A table of films that contain bismuth with their surface energy, mean nearest-neighbour distance and work function

The table below listed the surface energy, mean nearest-neighbour distance and work function of 10 films that contain bismuth, all calculated with PBE in VASP.

| crystal | crystal structure | film | surface energy (J/m²) | mean nearest-neighbour distance (Å) | work function (eV) |
|---|---|---|---|---|---|
| ZnBi2O6(001) | P4_2/mnm | 14.9 Å | 1.41 | 2.0898 | 6.723 |
| PdBi(11-20) | NiAs type | 6.5 Å | 0.72 | 2.8026 | 4.349 |
| Ga3BiAs2(100) | I-4m2 | 6.3 Å | 0.45 | 2.5360 | 4.430 |
| LuBi(001) | rock salt | 6.2 Å | 0.44 | 3.0988 | 4.135 |
| AlGaBiAs(11-20) | R3m | 6.5 Å | 0.40 | 2.5599 | 4.574 |
| AlInBi2(11-20) | R-3m | 8.5 Å | 0.33 | 2.9627 | 4.153 |
| NaBi(110) | P4/mmm | 12.2 Å | 0.31 | 3.3737 | 3.525 |
| PdBiSb(001) | P-1 | 6.3 Å | 0.30 | 2.7787 | 3.893 |
| TlBi2(11-20) | P6/mmm | 8.6 Å | 0.24 | 3.2963 | 3.915 |
| Ni3Bi4(001) | C2/m | 5.5 Å | 0.20 | 2.6604 | 3.879 |

On the whole, the work function was larger where the surface energy was higher. Comparing PdBi(11-20) with AlGaBiAs(11-20) gave a counterexample. The surface energy of PdBi(11-20), 0.72 J/m², was higher than that of AlGaBiAs(11-20), 0.40 J/m², whereas its work function, 4.349 eV, was smaller than the 4.574 eV found for AlGaBiAs(11-20). The work function was largest for ZnBi2O6(001) and smallest for NaBi(110), with values of 6.723 eV and 3.525 eV.